Using PBEsol within GPAW 26.7.0, we calculated the density of states near the Fermi level and work function of 15 films with (11-20) faces. The results are collected in the table. The crystal structures entering these calculations had been optimized with PBE.

```
crystal         crystal structure                     film  DOS within 0.2 eV of the Fermi level (states/eV per atom)  work function (eV)
Be(11-20)                     hcp                    6.8 Å                                                      0.097                 3.1
ZrTe(11-20)               WC type                   11.4 Å                                                      0.588                 3.7
Ti2Ta(11-20)                    –   9 Å, Ta at the surface                                                      1.574                 3.9
CoCu(11-20)               WC type                    5.0 Å                                                      1.127                 3.9
Bi(11-20)                    R-3m                   13.7 Å                                                      0.305                 3.9
TaC(11-20)               P6_3/mmc                    3.7 Å                                                      0.602                 3.9
CdHg(11-20)                  R-3m                   10.6 Å                                                      0.377                 4.1
TiSiN2(11-20)                R-3m                    6.9 Å                                                      0.376                 4.2
Cu(11-20)                     hcp                    3.8 Å                                                      0.283                 4.2
TiBeB(11-20)                P-6m2                    6.6 Å                                                      0.770                 4.2
Hg(11-20)                  P6/mmm                   14.0 Å                                                      0.190                 4.3
TaN(11-20)                      –  10 Å, Ta at the surface                                                      0.428                 4.5
PdRuSi4(11-20)               R-3m                    6.1 Å                                                      0.443                 4.8
WSiC2(11-20)               P6_3mc                    4.7 Å                                                      0.330                 4.8
Cu2Pt(11-20)            CdI2 type                    4.0 Å                                                      0.835                 4.9
```

Among the crystals considered, Ti2Ta(11-20) has the highest density of states near the Fermi level (1.574 states/eV per atom), while Be(11-20) has the lowest (0.097 states/eV per atom). Within this table, no clear relation between the work function and the density of states near the Fermi level is apparent. For the 3 entries that contain titanium, the mean density of states near the Fermi level amounts to 0.907 states/eV per atom, as against 0.467 states/eV per atom for the rest.